The following values of density, degree of spin polarisation near the Fermi level and volume per atom were calculated for 11 crystals that contain germanium with PBE, using VASP. The column of mean atomic mass follows from composition alone.

| crystal | structure | density (g/cm³) | mean atomic mass (u) | degree of spin polarisation (%) | volume per atom (Å³) |
|---|---|---|---|---|---|
| MgCuGe2O4 | Pm | 3.7 | 37.14 | 15.4 | 16.678 |
| FeCu2GeS4 | I-42m | 4.2 | 47.98 | 53.8 | 18.754 |
| Ti3V3Si2Ge | P-62m | 5.3 | 47.25 | 46.5 | 14.815 |
| VGeSnC | P-4m2 | 5.7 | 63.57 | 26.6 | 18.557 |
| MoGeO4 | Cmmm | 6.1 | 38.76 | 73.0 | 10.604 |
| Gd2MgGe2 | P4/mbm | 6.9 | 96.81 | 4.3 | 23.151 |
| GdV2Ge2 | I4/mmm | 7.6 | 80.88 | 7.8 | 17.756 |
| Mn3Ge | Cu3Au type | 8.1 | 59.36 | 48.4 | 12.130 |
| VFeCoGe | F-43m | 8.3 | 59.59 | 83.9 | 11.880 |
| MnCoNiGe | F-43m | 8.4 | 61.30 | 46.1 | 12.102 |
| CoPd5SiGe2 | Pm | 9.5 | 84.93 | 56.9 | 14.826 |

The volume per atom is mostly smaller where the degree of spin polarisation near the Fermi level is higher, though not in every case. The tendency does not hold for FeCu2GeS4 and MgCuGe2O4. Although FeCu2GeS4 has the higher degree of spin polarisation near the Fermi level, 53.8 % compared with 15.4 %, its volume per atom of 18.754 Å³ is larger than the 16.678 Å³ of MgCuGe2O4. Averaged over the 3 crystals that contain cobalt, the degree of spin polarisation near the Fermi level is 62.3 %, against 34.5 % for the rest.

Calculations of this kind say nothing about whether each of these crystals can be prepared. Several are hypothetical.